The 15 crystals of four elements in the table come with their bulk modulus and Young's modulus. These are SevenNet-0 results from SevenNet 0.13.0.

| crystal | structure | bulk modulus (GPa) | Young's modulus (GPa) |
|---|---|---|---|
| Cs3Mg3BrCl8 | Cm | 19 | 22.9 |
| Al2CdTe2Se2 | C2 | 27 | 34.7 |
| MnPb3Te2Se2 | Pm | 34 | 38.9 |
| GaIn2As2N | Imm2 | 52 | 46.4 |
| La4InSi4Sn | P4/m | 60 | 58.4 |
| In6IrSi2O8 | Fm-3m | 87 | 60.7 |
| Al4NiPtIr2 | Pm | 174 | 97.3 |
| HfTiW2Si4 | Pm | 159 | 107.5 |
| SrRu2PbO6 | P4/mmm | 156 | 108.8 |
| NiCu5AgPt | Pmm2 | 152 | 116.3 |
| Fe2Co3Ni2Pt7 | P4mm | 208 | 168.0 |
| YScGaN3 | Imm2 | 188 | 175.7 |
| Ba2SrHf3O9 | P4/mmm | 164 | 242.8 |
| Zn2SiSnO6 | P2_1/c | 198 | 243.1 |
| Nb2WCN2 | P3m1 | 268 | 313.0 |

- On the whole, the bulk modulus is higher in crystals whose Young's modulus is higher.
- An example against the trend: NiCu5AgPt has a Young's modulus of 116.3 GPa, Al4NiPtIr2 one of 97.3 GPa. The bulk modulus of NiCu5AgPt is 152 GPa, which is lower than 174 GPa for Al4NiPtIr2.
- Of all entries, Nb2WCN2 has the highest Young's modulus, 313.0 GPa. Cs3Mg3BrCl8 has the lowest one, 22.9 GPa.
- 3 crystals in the table contain indium. Their mean Young's modulus is 55.2 GPa, compared with 139.1 GPa for the remaining ones.

Whether each of these crystals can be made is an open question here. These calculations do not answer it. Some have never been made.